## Table of formation energies for crystals of three elements

This table lists the formation energies of 13 crystals of three elements, which I calculated with PBEsol in VASP. The mean atomic mass is not a result of the calculations. It follows directly from each formula.

```
crystal   structure  mean atomic mass (u)  formation energy (eV/atom)
V3Al3As8        P-6                 59.51                        0.09
Co2Cu4Pt        R3m                 81.02                        0.09
NbAl10Co        R-3                 35.14                       -0.17
CoNi2Ge6       Immm                 68.01                       -0.23
Ga2InN3        C222                 49.38                       -0.38
Cr2WB3         C2/m                 53.38                       -0.49
MgRh6P4       P-6m2                 69.61                       -0.81
Zr3C2N        P-31m                 51.95                       -1.13
ZnSnO2       P4/nmm                 54.02                       -1.22
ScNO4           I-4                 20.49                       -1.38
Ti5VN6         C2/m                 31.19                       -1.83
Sc3AlN4      P2_1/m                 27.23                       -1.85
K2MnF4       I4/mmm                 29.88                       -2.60
```

I see a tendency for crystals with a higher formation energy to have a higher mean atomic mass too, with some exceptions. This does not hold for NbAl10Co and MgRh6P4: NbAl10Co has the higher formation energy of the two, -0.17 eV/atom against -0.81 eV/atom, and still the lower mean atomic mass, 35.14 u against 69.61 u. I split the table into the 3 crystals that contain cobalt and the others. The mean formation energy is -0.10 eV/atom for the first group and -1.16 eV/atom for the second.